Calculated band gap and density of crystals that contain oxygen

The table collects the calculated band gap and density of 10 crystals that contain oxygen, obtained with PBE as implemented in VASP 6.6.1. Band gaps obtained with PBE usually fall below the measured values.

| crystal | structure | band gap (eV) | density (g/cm³) |
|---|---|---|---|
| Ta2VO6 | Cmmm | 0.00 | 8.09 |
| Re2PbO6 | R-3m | 0.00 | 9.15 |
| HfV3O8 | Pmm2 | 0.00 | 5.06 |
| MgCdO2 | Cm | 1.05 | 4.85 |
| SrTi2PbO6 | I-42m | 1.92 | 6.53 |
| ScNbPb2O6 | Pmm2 | 2.35 | 7.46 |
| ScInO3 | Pna2_1 | 2.51 | 5.65 |
| BaSrZrHfO6 | P4/mmm | 3.30 | 6.68 |
| HfGeN2O | Cc | 3.34 | 5.61 |
| HfGeO4 | I4_1/a | 4.06 | 8.27 |

A clear correlation between density and band gap is not found in the present data.